# Band gap, mean nearest-neighbour distance, energy above the bulk and layer spacing of sheets that contain selenium

This entry collects band gap, mean nearest-neighbour distance, energy above the bulk and layer spacing of 10 sheets that contain selenium. We calculated everything with LDA, using SIESTA 5.4.2.

| crystal | form | band gap (eV) | mean nearest-neighbour distance (Å) | energy above the bulk (J/m²) | layer spacing (Å) |
|---|---|---|---|---|---|
| Pt3Se5S | 2 layers | 0.26 | 2.4684 | 0.49 | 4.96 |
| MoSe2 | 5 layers | 0.87 | 2.5272 | 0.28 | 6.42 |
| GaInSe2 | 4 layers | 0.53 | 2.5494 | 0.24 | 8.01 |
| Pt2TeSe3 | 2 layers | 0.00 | 2.5602 | 0.59 | 9.94 |
| Pt3Te2Se4 | 2 layers | 0.00 | 2.5754 | 0.61 | 14.91 |
| MoTeSe | 4 layers | 0.00 | 2.5939 | 0.37 | 6.62 |
| HfTaSe4 | 3 layers | 0.00 | 2.5973 | 0.35 | 6.02 |
| ZrSe2 | 4 layers | 0.20 | 2.6706 | 0.30 | 6.00 |
| GeTeSe | 3 layers | 0.00 | 2.6860 | 0.39 | 6.23 |
| SnSe2 | 4 layers | 0.33 | 2.7279 | 0.30 | 5.83 |

There is a general tendency for a higher energy above the bulk to come with a smaller band gap. Not every pair follows it. For Pt3Se5S the energy above the bulk is 0.49 J/m² and for HfTaSe4 it is 0.35 J/m², but the band gap of Pt3Se5S (0.26 eV) is larger than that of HfTaSe4 (0.00 eV).